## Electron affinity, ionisation energy and band gap for films with (100) faces that contain oxygen

The table lists 10 films with (100) faces that contain oxygen with their electron affinity, ionisation energy and band gap, calculated with PBE in SIESTA. The calculations used structures previously relaxed with PBEsol.

| crystal | crystal structure | film | electron affinity (eV) | ionisation energy (eV) | band gap (eV) |
|---|---|---|---|---|---|
| WO3(100) | P4/ncc | 13.2 Å | 7.38 | 8.4 | 1.0 |
| Ag2GeO3(100) | Pmmn | 6.1 Å | 5.10 | 5.3 | 0.2 |
| Zr3S2O4(100) | – | 8 Å, S at the surface | 5.10 | 6.5 | 1.4 |
| Sr2LiReO6(100) | I4/m | 11.0 Å | 4.67 | 5.3 | 0.7 |
| MgZn4O5(100) | I-4 | 14.4 Å | 4.53 | 5.8 | 1.2 |
| ZrHfO4(100) | P2_1 | 10.1 Å | 3.53 | 6.9 | 3.4 |
| Sr2HfTiO6(100) | I4/m | 8.4 Å | 2.89 | 5.9 | 3.0 |
| LaClO(100) | P4/nmm | 4.1 Å | 2.09 | 6.8 | 4.7 |
| KLaHf2O6(100) | I-42m | 8.5 Å | 1.99 | 5.6 | 3.6 |
| LaScO3(100) | Pnma | 11.5 Å | 1.72 | 5.4 | 3.7 |

Crystals with a larger band gap mostly have a smaller electron affinity. Against the tendency, the electron affinity of WO3(100) is larger than that of Ag2GeO3(100) (7.38 eV against 5.10 eV), although WO3(100) has the larger band gap (1.0 eV against 0.2 eV). Of all entries, the electron affinity is largest for WO3(100), at 7.38 eV, and smallest for LaScO3(100), at 1.72 eV.